Point defects in crystals that contain magnesium: change in volume per atom and maximum gap near the Fermi level

For 11 point defects in crystals that contain magnesium, unnamed-code calculations at the r2SCAN level give the change in volume per atom and maximum gap near the Fermi level shown below.

| crystal | crystal structure | defect | change in volume (%) | max. gap near the Fermi level (eV) |
|---|---|---|---|---|
| MgSb2O6 | P4_2/mnm | Cl-doped, cell of 36 atoms | 5.1 | 1.59 |
| RbMgF3 | cubic perovskite | 12.5% Sr | 1.8 | 7.98 |
| Mg3Zn2O5 | I4/mmm | Cd-doped, cell of 50 atoms | 1.7 | 2.72 |
| MgGeSnO5 | Amm2 | F-doped, cell of 48 atoms | 1.7 | 2.44 |
| Mg3BN3 | P6_3/mmc | Ge-doped, cell of 56 atoms | 1.6 | 0.58 |
| MgZnO2 | R-3m | Ga-doped, cell of 32 atoms | 1.6 | 2.65 |
| MgTiNi2Sb2 | I-42d | Cu-doped, cell of 24 atoms | 0.9 | 0.38 |
| Mg3N2 | P6_3/mmc | C-doped, cell of 70 atoms | 0.7 | 1.04 |
| MgZn2CdS4 | P3m1 | Hg-doped, cell of 32 atoms | 0.1 | 1.96 |
| MgF2 | rutile | H-doped, cell of 24 atoms | -0.2 | 6.91 |
| Mg3TeS2 | P3m1 | Zn-doped, cell of 24 atoms | -1.2 | 1.95 |

The maximum gap near the Fermi level is largest for RbMgF3 with 12.5% Sr, at 7.98 eV, and smallest for Cu-doped MgTiNi2Sb2, at 0.38 eV. Sorting by maximum gap near the Fermi level leaves the change in volume per atom without a clear pattern.